## Density of states near the Fermi level and Fermi velocity across crystals that contain ruthenium

Here we turn to 13 crystals that contain ruthenium. Their density of states near the Fermi level and Fermi velocity, as calculated with LDA in Elk 10.4.9, are listed in the table that follows. All crystal structures had first been relaxed with PBEsol, and the calculations were then carried out on those structures. The column for the mean atomic mass requires no calculation, as it is given by the formula of each crystal.

```
crystal,structure,DOS within 0.2 eV of the Fermi level (states/eV per atom),mean Fermi velocity (×10⁵ m/s),mean atomic mass (u)
AlRu3,Fm-3m,1.3,1.80,82.55
VRu,CsCl type,1.5,3.15,76.01
TiAlRu2,Heusler,0.9,3.41,69.25
CuRuBC,Amm2,0.4,3.52,46.86
CuRu,WC type,1.2,3.73,82.31
RuWMo2,Heusler,1.3,3.99,119.20
RhRu,WC type,1.1,4.76,101.99
GaRu,CsCl type,0.9,4.78,85.40
RuMo,WC type,0.9,5.13,98.51
PtRu2,CdI2 type,1.0,5.24,132.41
PdRuSi2,P4/mmm,0.4,5.24,65.91
Al2CuRu,P4/mmm,0.3,6.68,54.64
Al2Ru,P4/mmm,0.4,8.44,51.68
```

Of the crystals in the table, Al2Ru has the highest Fermi velocity, 8.44 ×10⁵ m/s, and AlRu3 the lowest, 1.80 ×10⁵ m/s. In most cases, a crystal with a higher density of states near the Fermi level has a lower Fermi velocity, though this should be read as a tendency rather than a strict rule. Looking closely, PtRu2 and CuRuBC do not fit the pattern. The density of states near the Fermi level is 1.0 states/eV per atom for PtRu2 and 0.4 states/eV per atom for CuRuBC, while the Fermi velocity is 5.24 ×10⁵ m/s for PtRu2 and 3.52 ×10⁵ m/s for CuRuBC, so the Fermi velocity of PtRu2 is higher.